Crystals of space group Pm-3m: Poisson's ratio, elastic constant C11 and mean nearest-neighbour distance

UPET calculations with PET-OMat-S give the Poisson's ratio, elastic constant C11 and mean nearest-neighbour distance listed here for 9 crystals of space group Pm-3m. Mean atomic masses come from the formulas, not from the calculations.

| crystal | mean atomic mass (u) | Poisson's ratio | C11 (GPa) | mean nearest-neighbour distance (Å) |
|---|---|---|---|---|
| GaBi3Br3 | 133.8 | 0.416 | 69 | 3.08 |
| S | 32.1 | 0.380 | 136 | 2.58 |
| Sn | 118.7 | 0.354 | 121 | 3.09 |
| LiNi3C | 39.0 | 0.333 | 344 | 2.02 |
| Nb4CN3 | 53.2 | 0.320 | 568 | 2.23 |
| Mn3InC | 58.3 | 0.276 | 199 | 2.12 |
| Zr3VC4 | 46.6 | 0.211 | 468 | 2.30 |
| Zr3TaC4 | 62.8 | 0.210 | 507 | 2.32 |
| Zr3NbC4 | 51.8 | 0.209 | 488 | 2.33 |

- The elastic constant C11 and the Poisson's ratio tend to move in opposite directions: a higher elastic constant C11 mostly comes with a lower Poisson's ratio.
- The trend fails for Nb4CN3 against Zr3VC4. Elastic constant C11: 568 GPa and 468 GPa. Poisson's ratio: 0.320 and 0.211. So Nb4CN3 has the higher elastic constant C11, yet its Poisson's ratio is higher.
- Nb4CN3 has the highest elastic constant C11 in the table, 568 GPa, and GaBi3Br3 the lowest, 69 GPa.